**Computed maximum atomic spin moment, volume per atom and formation energy of crystals that contain manganese**

We run PBE calculations in VASP on 11 crystals that contain manganese and collect their maximum atomic spin moment, volume per atom and formation energy in the table below. The formula alone fixes the mean atomic mass, so that column needs no calculation. Compared with measurement, PBE usually gives slightly larger volumes and therefore slightly lower densities.

```
crystal,structure,mean atomic mass (u),max. spin moment of an atom (μB),volume per atom (Å³),formation energy (eV/atom)
Sr2Mn3Au6,C2/c,138.35,3.69,21.21,-0.368
Mn2NiAuPb2,R3m,129.99,3.96,20.84,0.169
Mn2AuGe,P4/mmm,94.87,3.55,15.67,0.048
MnFeNi4Pt2,P-4m2,91.96,3.55,12.63,-0.210
MnFe2Au,Pmm2,90.90,3.44,13.93,0.111
LuMn2Fe2Ge2,P2_12_12,77.40,2.34,14.38,-0.304
MnCo3Ge2,Pnma,62.83,3.15,12.38,-0.135
YMn3Co,R-3m,62.53,3.85,16.15,0.245
Mn3Ni2Si,Fd-3m,51.71,3.44,12.66,-0.180
Zr2Mn3Si4,Cmce,51.07,1.78,14.23,-0.582
Mn3Al9Si,P6_3/mmc,33.52,0.00,14.24,-0.270
```

If we compare any two crystals, the one with the higher mean atomic mass most often has the larger maximum atomic spin moment as well. MnFe2Au breaks this: its mean atomic mass is 90.90 u against 62.53 u for YMn3Co, so it has the higher mean atomic mass, yet its maximum atomic spin moment of 3.44 μB is smaller than the 3.85 μB of YMn3Co.

We also see it for LuMn2Fe2Ge2 compared with Mn3Ni2Si: LuMn2Fe2Ge2 has the higher mean atomic mass, 77.40 u to 51.71 u, while its maximum atomic spin moment of 2.34 μB is smaller than the 3.44 μB we get for Mn3Ni2Si. Mn3Ni2Si and Zr2Mn3Si4 have almost the same mean atomic mass, 51.71 u and 51.07 u, but their maximum atomic spin moment differs clearly: 3.44 μB against 1.78 μB. We get a mean maximum atomic spin moment of 1.74 μB for the 3 crystals that contain silicon and 3.44 μB for all the others.